The table lists the minimum direct gaps of 10 crystals of three elements, which we calculate with HSE06 in VASP. All structures have already been relaxed with rev-vdW-DF2, and we use them as they are. We take the mean atomic mass from the formula, not from the calculations.

| crystal | mean atomic mass (u) | minimum direct gap (eV) |
|---|---|---|
| PbSb2Te4 (R-3m) | 137.3 | 0.4 |
| MnBiS3 (C2/m) | 72.0 | 1.0 |
| ZnSnO3 (R3m) | 46.4 | 1.2 |
| Y2Ge2O5 (P-3m1) | 44.8 | 1.7 |
| Mo2SeS3 (P2_1/m) | 61.2 | 1.9 |
| AlSiTe (R-3m) | 60.9 | 1.9 |
| AlSiS (R-3m) | 29.0 | 2.2 |
| AlSiSe (R-3m) | 44.7 | 2.3 |
| MgSnO2 (Imma) | 43.8 | 2.9 |
| ScHO2 (Cmc2_1) | 19.5 | 6.3 |

- In most cases, a larger minimum direct gap goes with a lower mean atomic mass.
- The tendency does not hold for Mo2SeS3 and ZnSnO3. Although Mo2SeS3 has the larger minimum direct gap of the two, 1.9 eV against 1.2 eV, its mean atomic mass of 61.2 u is higher than the 46.4 u of ZnSnO3.
- For the remaining crystals the mean minimum direct gap is 1.6 eV, while for the 4 that contain oxygen it is 3.0 eV.